## Computed electron affinity and band gap for sheets that contain tin

The table lists the electron affinity and band gap of 6 sheets that contain tin, calculated with HSEsol in VASP. All calculations used structures relaxed beforehand with PBE+D3(BJ).

| crystal | form | electron affinity (eV) | band gap (eV) |
|---|---|---|---|
| GeSn3Se8 | 2 layers | 5.55 | 0.85 |
| GeSnSe4 | 2 layers | 5.61 | 0.68 |
| ZrSnS4 | single layer | 6.18 | 1.01 |
| SnSeS | 2 layers | 5.09 | 1.45 |
| SnS2 | parallel, S over a deeper S | 5.08 | 2.26 |
| SnSe2 | 5 layers | 5.30 | 1.10 |

The electron affinity is usually smaller where the band gap is larger. Exceptions exist. One is ZrSnS4, whose band gap of 1.01 eV is larger than the 0.85 eV of GeSn3Se8, while its electron affinity of 6.18 eV is larger than the 5.55 eV of GeSn3Se8.